Table: Poisson's ratio and formation energy for crystals that contain zinc

For 8 crystals that contain zinc, the Poisson's ratio and formation energy were computed with PET-OMat-S in UPET. The table shows them.

```
crystal,structure,Poisson's ratio,formation energy (eV/atom)
Zn3TeSeS,P3m1,0.2901,-0.618
Zn3HgSe4,P-4m2,0.3052,-0.570
MgZn3Se4,Cm,0.3084,-0.836
MgZnSe2,I-42d,0.3146,-0.973
MgZnCd2Te4,Ama2,0.3217,-0.559
ZnCd4Te4Se,R3m,0.3274,-0.481
BaZn2Ni,R3m,0.3331,-0.205
LaZnAg,P-6m2,0.3474,-0.353
```

BaZn2Ni has the highest formation energy in the table (-0.205 eV/atom). The lowest formation energy belongs to MgZnSe2 (-0.973 eV/atom). As a tendency, a higher Poisson's ratio goes with a higher formation energy. Compare MgZnSe2 with Zn3TeSeS: Poisson's ratio 0.3146 against 0.2901, formation energy -0.973 eV/atom against -0.618 eV/atom. The Poisson's ratio of MgZnSe2 is higher, and still its formation energy is lower. The 3 crystals that contain magnesium have a mean formation energy of -0.789 eV/atom. For the others the mean is -0.445 eV/atom.

The calculations do not establish that all of these crystals can be made. A few of them exist only on paper.